**Calculated mean nearest-neighbour distance, lattice parameter c, density of states near the Fermi level and lattice parameter b of crystals of space group C222 that contain tungsten**

In the table that follows, each of 10 crystals of space group C222 that contain tungsten is listed with its mean nearest-neighbour distance, lattice parameter c, density of states near the Fermi level and lattice parameter b, as calculated in VASP with PBEsol.

| crystal | mean nearest-neighbour distance (Å) | c (Å) | DOS within 0.2 eV of the Fermi level (states/eV per atom) | b (Å) |
|---|---|---|---|---|
| NbW2Si6 | 2.54 | 6.54 | 0.2 | 8.038 |
| Al4Ni2W3 | 2.53 | 6.66 | 0.7 | 8.047 |
| Al4Cu2W3 | 2.59 | 6.78 | 0.8 | 8.063 |
| Ti2WSi6 | 2.53 | 6.47 | 0.3 | 8.086 |
| Ta2WSi6 | 2.55 | 6.52 | 0.3 | 8.215 |
| Ti2Al4W3 | 2.66 | 6.85 | 0.8 | 8.350 |
| Al4Pt2W3 | 2.64 | 6.80 | 0.7 | 8.352 |
| TaW2Ge6 | 2.63 | 6.70 | 0.4 | 8.390 |
| Ti2WGe6 | 2.63 | 6.69 | 0.3 | 8.420 |
| Zr2WGe6 | 2.67 | 6.87 | 0.3 | 8.712 |

There is a general tendency for the lattice parameter c to be larger in crystals whose mean nearest-neighbour distance is larger, even if not every pair follows it. One exception is Ta2WSi6 compared with Al4Ni2W3. Its mean nearest-neighbour distance of 2.55 Å exceeds the 2.53 Å of Al4Ni2W3, while its lattice parameter c of 6.52 Å is smaller than the 6.66 Å of Al4Ni2W3.